## Table of mean nearest-neighbour distance and ionisation energy for sheets that contain molybdenum

Calculations with r2SCAN+rVV10 in VASP provided the mean nearest-neighbour distance and ionisation energy of the 9 sheets that contain molybdenum in the table.

```
crystal                      form  mean nearest-neighbour distance (Å)  ionisation energy (eV)
MoO3                     2 layers                               1.7588                    8.88
CdMoTeO6                 2 layers                               1.8612                    8.29
Hg2MoO4              single layer                               1.9044                    7.31
WMoSe4               single layer                               2.5295                    5.46
WMoSe2S2             single layer                               2.4450                    5.71
Mo2SeS3                  2 layers                               2.4222                    5.89
MoTe2     turned 180°, Te over Te                               2.7222                    5.08
WMoTe3Se                 2 layers                               2.6285                    5.16
MoSe2                    3 layers                               2.5295                    5.27
```

Among the listed crystals, the ionisation energy is highest for MoO3 (8.88 eV) and lowest for MoTe2 (5.08 eV). For most pairs of crystals in the table, the one with the larger mean nearest-neighbour distance has the lower ionisation energy. Averaged over the 3 crystals that contain oxygen, the ionisation energy is 8.16 eV, while the other crystals give a mean of 5.43 eV.